Results for crystals that contain gallium: maximum zone-centre phonon frequency without LO shift, volume per atom and elastic constant C33

The table lists 19 crystals that contain gallium together with their maximum zone-centre phonon frequency without LO shift, volume per atom and elastic constant C33. All values were calculated with PBEsol in Quantum ESPRESSO.

| crystal | structure | max. phonon at Γ, no LO shift (cm⁻¹) | volume per atom (Å³) | C33 (GPa) |
|---|---|---|---|---|
| ScAl2GaN4 | R-3m | 758.10 | 9.3 | 549.0 |
| GaIn2N3 | P-3m1 | 560.16 | 11.5 | 390.0 |
| AlGa2BN4 | P-42m | 752.04 | 9.6 | 333.0 |
| GaHgO2 | P6_3/mmc | 573.63 | 13.0 | 305.6 |
| GaBP2 | R3m | 723.48 | 15.6 | 282.3 |
| ScAl2Ga3N6 | P-4m2 | 773.98 | 11.5 | 253.4 |
| ScAl2GaN4 | P-42m | 698.67 | 11.6 | 245.4 |
| Sc2AlGa3N6 | P31m | 714.15 | 12.1 | 234.9 |
| ScAl2GaN4 | I-4 | 676.94 | 11.6 | 229.0 |
| YGa2N3 | I-4m2 | 645.87 | 13.3 | 204.5 |
| LiGaPb2O6 | P-31m | 659.51 | 11.8 | 202.3 |
| AlGaSbAs | R3m | 354.89 | 25.7 | 120.2 |
| Al2GaSbP2 | I-4m2 | 413.49 | 22.9 | 110.7 |
| AlGaBiAs | P3m1 | 341.60 | 27.1 | 107.4 |
| GaHgSbSe | R3m | 227.57 | 28.6 | 100.8 |
| AlGa2SbAs2 | I-4m2 | 355.60 | 24.6 | 95.7 |
| Ga2CdSe4 | I-4 | 255.48 | 25.1 | 54.7 |
| NaGaSe2 | I-42d | 254.79 | 26.0 | 24.1 |
| KGaSe2 | I-42d | 254.58 | 28.1 | 22.8 |

The highest elastic constant C33 in this set belongs to ScAl2GaN4 (R-3m), and the lowest elastic constant C33 belongs to KGaSe2. Their values are 549.0 GPa and 22.8 GPa. Most crystals with a larger volume per atom have a lower elastic constant C33. This is a tendency, not a strict rule. Not every pair fits. Compare GaBP2 (volume per atom 15.6 Å³, elastic constant C33 282.3 GPa) with ScAl2GaN4 (I-4) (volume per atom 11.6 Å³, elastic constant C33 229.0 GPa). The volume per atom is larger for GaBP2, and yet the elastic constant C33 is higher. Another exception is GaHgO2 compared with ScAl2GaN4 (P-42m). GaHgO2 has the larger volume per atom, 13.0 Å³ against 11.6 Å³. Yet its elastic constant C33 is higher, 305.6 GPa compared with 245.4 GPa. Averaged over the 4 crystals that contain selenium, the elastic constant C33 is 50.6 GPa. Averaged over all other crystals, it is 244.2 GPa.